### Crystals that contain bromine: band gaps

FLEUR was used with LDA to calculate band gaps. The calculations cover 10 crystals that contain bromine. The table below gives the results. The calculations start from structures that had already been relaxed with rev-vdW-DF2. The column for mean atomic mass does not come from the calculations. It is derived from the formula of each crystal.

| crystal | mean atomic mass (u) | band gap (eV) |
|---|---|---|
| WAsBr (P-6m2) | 113 | 0.0 |
| CdIBr (P3m1) | 106 | 1.8 |
| SrIBr (P3m1) | 98 | 3.7 |
| MoAsBr (P-6m2) | 84 | 0.0 |
| CuBr2 (CdI2 type) | 74 | 0.0 |
| PdBrCl (Cc) | 74 | 0.5 |
| CoNiBr4 (C2/m) | 73 | 0.0 |
| FeBr2 (CdI2 type) | 72 | 0.0 |
| CrBr2 (P-1) | 71 | 0.2 |
| GaSBr (Pmmn) | 61 | 1.3 |

No clear tendency links the band gap to the mean atomic mass in these data.